Below are calculated values of the maximum gap near the Fermi level and distance to the site's neighbours for 12 point defects in crystals that contain strontium. The method is PBEsol, and the program is VASP.

```json
[
  {"crystal": "SrCu2O2", "crystal structure": "I4_1/amd", "defect": "25% Co", "max. gap near the Fermi level (eV)": 0.3, "mean distance to neighbours (Å)": 1.78},
  {"crystal": "SrCaSi", "crystal structure": "Pnma", "defect": "12.5% As", "max. gap near the Fermi level (eV)": 0.4, "mean distance to neighbours (Å)": 3.28},
  {"crystal": "SrCaH4", "crystal structure": "P4/mmm", "defect": "6.25% O", "max. gap near the Fermi level (eV)": 0.6, "mean distance to neighbours (Å)": 2.66},
  {"crystal": "SrH2", "crystal structure": "fluorite", "defect": "Ag-doped, cell of 48 atoms", "max. gap near the Fermi level (eV)": 1.1, "mean distance to neighbours (Å)": 2.67},
  {"crystal": "SrSnO3", "crystal structure": "Imma", "defect": "8.33% Cl", "max. gap near the Fermi level (eV)": 1.1, "mean distance to neighbours (Å)": 2.50},
  {"crystal": "BaSrZrTiO6", "crystal structure": "F-43m", "defect": "16.7% N", "max. gap near the Fermi level (eV)": 1.2, "mean distance to neighbours (Å)": 2.09},
  {"crystal": "BaSrO2", "crystal structure": "C2/m", "defect": "25% La, −3.6% biaxial strain in the (11-20) plane", "max. gap near the Fermi level (eV)": 1.8, "mean distance to neighbours (Å)": 2.48},
  {"crystal": "Sr5CdO6", "crystal structure": "Pmmm", "defect": "La-doped, cell of 24 atoms", "max. gap near the Fermi level (eV)": 1.9, "mean distance to neighbours (Å)": 2.45},
  {"crystal": "SrS", "crystal structure": "rock salt", "defect": "O-doped, cell of 32 atoms", "max. gap near the Fermi level (eV)": 2.3, "mean distance to neighbours (Å)": 2.80},
  {"crystal": "Sr2ZrTiO6", "crystal structure": "I4/m", "defect": "8.33% F", "max. gap near the Fermi level (eV)": 2.9, "mean distance to neighbours (Å)": 2.18},
  {"crystal": "SrWO4", "crystal structure": "I4_1/a", "defect": "6.25% N", "max. gap near the Fermi level (eV)": 3.1, "mean distance to neighbours (Å)": 1.85},
  {"crystal": "SrC2S2N2", "crystal structure": "C2/c", "defect": "Ca-doped, cell of 28 atoms", "max. gap near the Fermi level (eV)": 3.6, "mean distance to neighbours (Å)": 2.49}
]
```

Of all crystals in the table, Ca-doped SrC2S2N2 has the largest maximum gap near the Fermi level, at 3.6 eV. The smallest maximum gap near the Fermi level belongs to SrCu2O2 with 25% Co, at 0.3 eV. For these crystals, the maximum gap near the Fermi level and the distance to the site's neighbours appear unrelated.